Calculated distance to the site's neighbours and density of states near the Fermi level (method SCAN, code VASP) are tabulated for 9 point defects in crystals that contain zirconium.

```
crystal	crystal structure	defect	mean distance to neighbours (Å)	DOS within 0.4 eV of the Fermi level (states/eV per atom)
ZrHf2TiSi8	C222	12.5% Al	2.7794	0.396
Zr3HfC2N2	Cm	25% S	2.4902	0.283
Zr6CuBi2	P-62m	16.7% Hf	3.1938	0.714
ZrSi	Pnma	25% Al, −1.6% biaxial strain in the (001) plane	2.7255	0.357
Zr2CuSb3	P-4m2	16.7% Si	2.6888	0.526
Zr3HfN4	Cmmm	25% P	2.5212	0.302
ZrCo2	cubic Laves	Nb-doped, cell of 24 atoms	2.8288	1.206
ZrTi3Nb2N6	P4/mmm	16.7% C	2.1579	0.385
ZrV2	I4_1/amd	25% Hf, −1.2% biaxial strain in the (001) plane	3.0442	1.807
```

- The distance to the site's neighbours follows the density of states near the Fermi level in most cases: a higher density of states near the Fermi level, a larger distance to the site's neighbours.
- The trend does not hold for ZrTi3Nb2N6 with 16.7% C compared with Zr3HfN4 with 25% P. With a density of states near the Fermi level of 0.385 states/eV per atom against 0.302 states/eV per atom, ZrTi3Nb2N6 with 16.7% C still has the smaller distance to the site's neighbours, 2.1579 Å against 2.5212 Å.
- The 3 crystals that contain nitrogen have a mean density of states near the Fermi level of 0.323 states/eV per atom. For the others, the mean is 0.834 states/eV per atom.
- ZrV2 with 25% Hf has the highest density of states near the Fermi level in the table (1.807 states/eV per atom), and Zr3HfC2N2 with 25% S has the lowest density of states near the Fermi level (0.283 states/eV per atom).